### Debye temperature and volume per atom for a set of crystals of three elements

The table lists 11 crystals of three elements with their Debye temperature and volume per atom. All values were calculated with PET-MAD-S 1.6 in UPET 0.3.1.

| crystal | elastic Debye temperature (K) | volume per atom (Å³) |
|---|---|---|
| Zr2CN (Pmmn) | 678.5 | 12.54 |
| Mg4HfN4 (P-43m) | 590.4 | 12.95 |
| Mg3GaN (Pm-3m) | 506.0 | 15.47 |
| Ta2NbC3 (Immm) | 498.5 | 11.16 |
| ZnPdP4 (Pc) | 425.8 | 17.03 |
| TaNbGe4 (F222) | 421.8 | 16.06 |
| Al7As5P2 (R3m) | 415.4 | 22.22 |
| HfSnC2 (P-4m2) | 338.8 | 16.01 |
| Zn4SeS3 (P3m1) | 329.8 | 20.36 |
| ZnGeTe2 (R-3m) | 247.4 | 24.97 |
| Cd5TeSe4 (I-4m2) | 180.4 | 30.06 |

Crystals with a larger volume per atom mostly have a lower Debye temperature. There are exceptions. Ta2NbC3 and Mg4HfN4 are a counterexample. With 12.95 Å³ against 11.16 Å³, Mg4HfN4 has the larger volume per atom. But its Debye temperature is higher: 590.4 K, against 498.5 K for Ta2NbC3.